Here you will find 9 crystals of space group P-3m1, each with its volume per atom, longitudinal speed of sound and bulk modulus. None of these values are measured. They come from PBEsol calculations run in the unnamed plane-wave code.

| crystal | volume per atom (Å³) | longitudinal speed of sound (km/s) | bulk modulus (GPa) |
|---|---|---|---|
| Y3Mg2Zn | 24.8 | 4.41 | 48.80 |
| CuAu5Sn6 | 21.8 | 3.33 | 90.53 |
| In3Rh2 | 18.9 | 4.49 | 131.97 |
| BaSrO2 | 18.2 | 4.76 | 82.48 |
| Ni2SnBi | 17.7 | 4.18 | 116.63 |
| ZrWN2 | 10.9 | 6.98 | 317.74 |
| ZrMoN2 | 10.8 | 8.25 | 303.67 |
| ZrCrN2 | 10.4 | 8.00 | 238.63 |
| Mg2NbO3 | 9.6 | 8.33 | 200.58 |

The highest longitudinal speed of sound here is that of Mg2NbO3, 8.33 km/s, and the lowest is that of CuAu5Sn6, 3.33 km/s. As a rule, the volume per atom is smaller where the longitudinal speed of sound is higher. This is a tendency, not a strict law. Compare In3Rh2 with Ni2SnBi. Although In3Rh2 has the higher longitudinal speed of sound (4.49 km/s, against 4.18 km/s), its volume per atom of 18.9 Å³ is larger than the 17.7 Å³ of Ni2SnBi. If you separate the 3 crystals that contain zirconium from the others, their mean longitudinal speed of sound is 7.74 km/s, against 4.92 km/s for the remainder.